Computed band gap and electron affinity for films with (110) faces

For this table we took 9 films with (110) faces and ran PBEsol calculations in the unnamed code to get their band gap and electron affinity.

| crystal | crystal structure | film | band gap (eV) | electron affinity (eV) |
|---|---|---|---|---|
| HgTe(110) | – | 12 Å, Te at the surface | 0.38 | 4.45 |
| CdSe(110) | rock salt | 4.0 Å | 0.86 | 4.31 |
| SnPb4Se5(110) | I4/mmm | 6.1 Å | 0.91 | 3.25 |
| ScAlN2(110) | P4/mmm | 15.0 Å | 1.07 | 2.60 |
| MgZnO2(110) | P4/mmm | 12.7 Å | 1.32 | 3.23 |
| GaN(110) | zinc blende | 11.3 Å | 1.55 | 4.26 |
| Na2PS3(110) | C2/m | 11.1 Å | 2.80 | 2.18 |
| Y2Si2O7(110) | C2/m | 5.4 Å | 3.76 | 2.40 |
| MgF2(110) | rutile | 13.1 Å | 5.95 | 2.98 |

On the whole, electron affinity and band gap pulled in opposite directions here. Where the electron affinity was larger, the band gap was mostly smaller. An exception we marked was GaN(110). Its electron affinity of 4.26 eV was larger than the 2.60 eV of ScAlN2(110), but its band gap of 1.55 eV came out larger than the 1.07 eV of ScAlN2(110). MgF2(110) and Na2PS3(110) broke the pattern too: MgF2(110) had the larger electron affinity, 2.98 eV against 2.18 eV, yet its band gap was larger, 5.95 eV against 2.80 eV. For band gap, the range ran from 0.38 eV for HgTe(110) up to 5.95 eV for MgF2(110).